FLEUR was used to calculate minimum direct gaps at the LDA level for 12 crystals of space group R3m, and the table reports the values obtained. Atomic positions and cell parameters were taken from a preceding rev-vdW-DF2 relaxation. Mean atomic masses are obtained from the formulas, not from the calculations.

| crystal | minimum direct gap (eV) | mean atomic mass (u) |
|---|---|---|
| ScSnSbTe4 | 0.49 | 114 |
| MoS2 | 1.73 | 53 |
| GeSb2Te3S | 0.31 | 104 |
| HgPbSe2 | 0.38 | 141 |
| GeSnBi2Te5 | 0.38 | 139 |
| WS2 | 1.86 | 83 |
| GeSnSb2Te5 | 0.27 | 119 |
| BN | 4.53 | 12 |
| AlGaO3 | 1.88 | 29 |
| SnBiSbTe4 | 0.19 | 137 |
| Bi2Te2Se | 0.33 | 150 |
| WTeS | 1.43 | 114 |

On the whole, minimum direct gap decreases as mean atomic mass increases. Entries with a higher mean atomic mass mostly show a smaller minimum direct gap. Compare HgPbSe2 (mean atomic mass 141 u, minimum direct gap 0.38 eV) with GeSnSb2Te5 (mean atomic mass 119 u, minimum direct gap 0.27 eV). Here the crystal with the higher mean atomic mass has the larger minimum direct gap. Of the crystals in the table, 7 contain tellurium. Their mean minimum direct gap is 0.49 eV, compared with 2.08 eV for the others. Of all entries, BN has the largest minimum direct gap, 4.53 eV, and SnBiSbTe4 the smallest, 0.19 eV.